### Calculated shear modulus, elastic constant C33, Debye temperature and Poisson's ratio, crystals that contain lithium

This table holds shear modulus, elastic constant C33, Debye temperature and Poisson's ratio of 10 crystals that contain lithium. None of it is measured. I calculated everything with MACE-MPA-0 in MACE 0.3.16. These results say nothing about whether each crystal can actually be made, and some have never left paper.

```
crystal     structure  shear modulus (GPa)  C33 (GPa)  elastic Debye temperature (K)  Poisson's ratio
LiInTe2          P3m1                  9.6      32.87                         148.17            0.300
LiInSe2          P3m1                 11.9      46.69                         185.45            0.320
LiInS2           P3m1                 15.0      55.17                         248.65            0.309
LiCdH2         P4/mmm                 14.2      62.47                         269.21            0.323
LiGaS2          I-42d                 23.7      63.44                         349.53            0.280
LiNbAgBiO6         R3                 46.6     139.74                         376.07            0.291
LiBiO3            R3c                 50.3     155.33                         379.06            0.241
NaLi6BiO6        R-3m                 29.9     174.55                         412.66            0.345
LiSn2BiO6      P4/mmm                 67.1     271.61                         439.91            0.305
Li16Nb2P8O        R-3                 29.6      90.61                         486.82            0.253
```

Where the Debye temperature is higher, the elastic constant C33 is mostly higher as well. Compare Li16Nb2P8O and LiBiO3. The Debye temperature of Li16Nb2P8O is higher (486.82 K against 379.06 K), but its elastic constant C33, 90.61 GPa, is lower than that of LiBiO3, 155.33 GPa. Replacing one element by the next in its group lowers the Debye temperature each time: LiInS2 248.65 K, LiInSe2 185.45 K, LiInTe2 148.17 K.